For 16 crystals of space group Cm, we compute the band gap and volume per atom with PBEsol, using the unnamed code, and collect the results in the table below. Unlike the other columns, the mean atomic mass is not a calculated result but follows from the formula.

\begin{tabular}{lrrr}
\hline
crystal & band gap (eV) & mean atomic mass (u) & volume per atom (Å³) \\
\hline
MgAlGaO4 & 3.1 & 26.43 & 9.862 \\
Mg2AlGa3O8 & 2.8 & 29.48 & 10.090 \\
Li3AlGa2O6 & 1.2 & 23.60 & 10.556 \\
ZrTiN2 & 0.0 & 41.78 & 10.592 \\
Hf2NbVN4 & 0.0 & 69.61 & 10.639 \\
Si2GeSn3N8 & 1.1 & 42.64 & 11.003 \\
GeSiC2 & 2.0 & 31.18 & 11.086 \\
SiGe3C4 & 1.9 & 36.75 & 11.480 \\
CoIr2Ru & 0.0 & 136.11 & 13.037 \\
Cu3Ag6Pd3Sn4 & 0.0 & 102.00 & 16.441 \\
NiPd2Sn4 & 0.0 & 106.62 & 19.335 \\
Zn2SeS & 1.7 & 60.45 & 20.733 \\
Ga2AsP & 1.1 & 61.34 & 21.327 \\
Ga4SbAs3 & 0.0 & 78.18 & 24.072 \\
Ga2SbAs & 0.0 & 84.03 & 25.511 \\
Ga4Sb3As & 0.0 & 89.89 & 27.007 \\
\hline
\end{tabular}

Of all the crystals here, Ga4Sb3As shows the largest volume per atom, at 27.007 Å³, while MgAlGaO4 shows the smallest volume per atom, at 9.862 Å³. Most crystals follow one pattern here: the higher the mean atomic mass, the larger the volume per atom. The trend breaks for CoIr2Ru and Ga4SbAs3. Although the mean atomic mass of CoIr2Ru is higher (136.11 u, compared with 78.18 u for Ga4SbAs3), the volume per atom of CoIr2Ru is smaller (13.037 Å³, compared with 24.072 Å³). Likewise, Hf2NbVN4 does not follow the tendency when we compare it with SiGe3C4. Its mean atomic mass is higher, 69.61 u against 36.75 u, but its volume per atom is smaller, 10.639 Å³ against 11.480 Å³. The calculations leave open whether each crystal can be made. Some of them are known only on paper.